Calculated band gap, density and effective hole mass of crystals that contain bismuth

Using PBEsol in VASP, we obtained the band gap, density and effective hole mass of 17 crystals that contain bismuth. The table shows them. Some of these crystals exist only on paper. The calculations do not show whether all of them can be made.

| crystal | structure | band gap (eV) | density (g/cm³) | hole mass (mₑ) |
|---|---|---|---|---|
| Li4Mg4Bi3As | P-43m | 0.5 | 4.78 | 0.1 |
| Al4Bi2SbP | I-42m | 0.5 | 5.04 | 0.1 |
| NaBiTe2 | Fdd2 | 0.6 | 6.36 | 0.7 |
| CuBiO2 | Immm | 0.6 | 7.76 | 1.3 |
| BiSbS3 | C2 | 0.7 | 5.82 | 0.6 |
| ScAu2BiO4 | P-3m1 | 1.1 | 9.45 | 1.3 |
| NaBiSe2 | R3m | 1.3 | 4.85 | 0.4 |
| TaPb2BiO6 | Pmm2 | 1.4 | 8.96 | 1.4 |
| AlBiO3 | I4/mcm | 1.5 | 8.83 | 1.5 |
| CsNb2BiO7 | P4/mmm | 1.6 | 6.27 | 1.1 |
| ScBiH6 | Fm-3m | 1.6 | 3.25 | 0.5 |
| CaBiAsO6 | P312 | 1.6 | 5.88 | 3.7 |
| Ta2AgBiO7 | P4/mmm | 1.6 | 8.27 | 0.8 |
| LaSc2Al2Bi3O12 | P-4 | 1.9 | 7.78 | 0.7 |
| LaScAlBiO6 | P4_2/m | 2.2 | 7.27 | 0.6 |
| LaAl2BiO6 | P4/nbm | 2.9 | 7.70 | 1.0 |
| NaLiHf4Bi2O12 | Pm | 3.4 | 8.82 | 0.9 |

In most cases, a higher density goes with a larger effective hole mass. An exception is Ta2AgBiO7. Its density of 8.27 g/cm³ is higher than the 5.88 g/cm³ of CaBiAsO6. Its effective hole mass of 0.8 mₑ is smaller than the 3.7 mₑ of CaBiAsO6. BiSbS3 and CaBiAsO6 nearly match in density: 5.82 g/cm³ against 5.88 g/cm³. In effective hole mass they do not: 0.6 mₑ against 3.7 mₑ.